### Table of maximum gap near the Fermi level, change in volume per atom and distance to the site's neighbours for gold-doped crystals

The table below gives the maximum gap near the Fermi level, change in volume per atom and distance to the site's neighbours of 17 gold-doped crystals, as calculated with r2SCAN in the unnamed plane-wave code.

\begin{tabular}{lrrrrr}
\hline
crystal & crystal structure & defect & max. gap near the Fermi level (eV) & change in volume (\%) & mean distance to neighbours (Å) \\
\hline
BeO & P4\_2/mnm & Au-doped, cell of 64 atoms & 3.82 & 3.64 & 2.089 \\
ZnSiO3 & R-3 & Au-doped, cell of 40 atoms & 2.27 & 2.72 & 2.146 \\
GaN & zinc blende & Au-doped, cell of 32 atoms & 0.94 & 2.08 & 2.179 \\
Mg2ZnO3 & P2/m & Au-doped, cell of 48 atoms & 1.17 & 2.04 & 2.281 \\
MgRh2O4 & spinel & Au-doped, cell of 56 atoms & 0.88 & 1.29 & 2.197 \\
GaCuSe2 & I-42d & Au-doped, cell of 40 atoms & 0.48 & 1.21 & 2.575 \\
BaZr2SnO6 & Pmm2 & Au-doped, cell of 40 atoms & 2.14 & 0.85 & 2.345 \\
Cs2YAgF6 & Fm-3m & Au-doped, cell of 40 atoms & 2.43 & 0.74 & 2.468 \\
ZnCd3Te2S2 & Cmm2 & Au-doped, cell of 32 atoms & 0.82 & 0.42 & 2.631 \\
GaAs & wurtzite & Au-doped, cell of 36 atoms & 0.57 & 0.33 & 2.501 \\
ZnCu2SiTe4 & I-42m & Au-doped, cell of 32 atoms & 0.41 & 0.22 & 2.711 \\
Zn2CdTe3 & P3m1 & Au-doped, cell of 24 atoms & 1.09 & 0.19 & 2.724 \\
CdS & R3m & Au-doped, −0.75\% biaxial strain in the (111) plane, cell of 32 atoms & 1.13 & -0.37 & 2.478 \\
CdSiAs2 & I-42d & Au-doped, cell of 40 atoms & 0.71 & -0.62 & 2.554 \\
CdHgS2 & Pna2\_1 & Au-doped, cell of 32 atoms & 0.50 & -1.00 & 2.482 \\
Ag2HgSiTe2Se2 & C2 & Au-doped, cell of 32 atoms & 0.39 & -1.08 & 2.726 \\
GeSn4Te5 & I4 & Au-doped, cell of 40 atoms & 0.33 & -1.64 & 2.980 \\
\hline
\end{tabular}

The maximum gap near the Fermi level and the distance to the site's neighbours broadly run in opposite directions: the crystals with a larger maximum gap near the Fermi level mostly have a smaller distance to the site's neighbours. This does not hold for Au-doped Zn2CdTe3 and Au-doped CdHgS2. The maximum gap near the Fermi level of Au-doped Zn2CdTe3 is larger (1.09 eV against 0.50 eV), but its distance to the site's neighbours is larger, at 2.724 Å against 2.482 Å. The mean maximum gap near the Fermi level is 2.06 eV among the 5 crystals that contain oxygen and 0.82 eV among the others. Of all crystals listed, Au-doped BeO has the largest maximum gap near the Fermi level, at 3.82 eV, and Au-doped GeSn4Te5 the smallest, at 0.33 eV.